We calculate the change in volume per atom and distance to the site's neighbours of 9 point defects in crystals that contain tantalum with MACE-MPA-0, running MACE, and collect the results in this table.

\begin{tabular}{lrrrr}
\hline
crystal & crystal structure & defect & change in volume (\%) & mean distance to neighbours (Å) \\
\hline
Ta3Sn & Pm-3n & Ti-doped, cell of 32 atoms & -0.1 & 3.078 \\
Hf3TaNb2N6 & P3m1 & 16.7\% S & 7.3 & 2.629 \\
TaNb2P3 & Fdd2 & 25\% Zr & 1.5 & 2.572 \\
Ta3Mo3N4 & P4mm & 25\% P & 9.5 & 2.514 \\
Ta2Si3C5 & R3m & P-doped, cell of 30 atoms & 2.6 & 2.297 \\
ZrTa7C8 & P2/m & 12.5\% N & -0.6 & 2.279 \\
HfTa4C5 & R-3m & 20\% N & -0.6 & 2.252 \\
Ta2C & CdI2 type & N-doped, cell of 27 atoms & -0.3 & 2.191 \\
Zr4Ta3VC4N4 & P3m1 & W-doped, cell of 32 atoms & -0.8 & 2.184 \\
\hline
\end{tabular}

The data show a tendency for the change in volume per atom to follow the distance to the site's neighbours, so crystals with a larger distance to the site's neighbours mostly show a larger change in volume per atom. Ti-doped Ta3Sn breaks the pattern relative to Ta3Mo3N4 with 25% P. Its distance to the site's neighbours is larger (3.078 Å against 2.514 Å), while its change in volume per atom is smaller (-0.1 % against 9.5 %). For the 3 crystals that contain nitrogen, the change in volume per atom averages 5.3 %, compared with 0.4 % for the rest.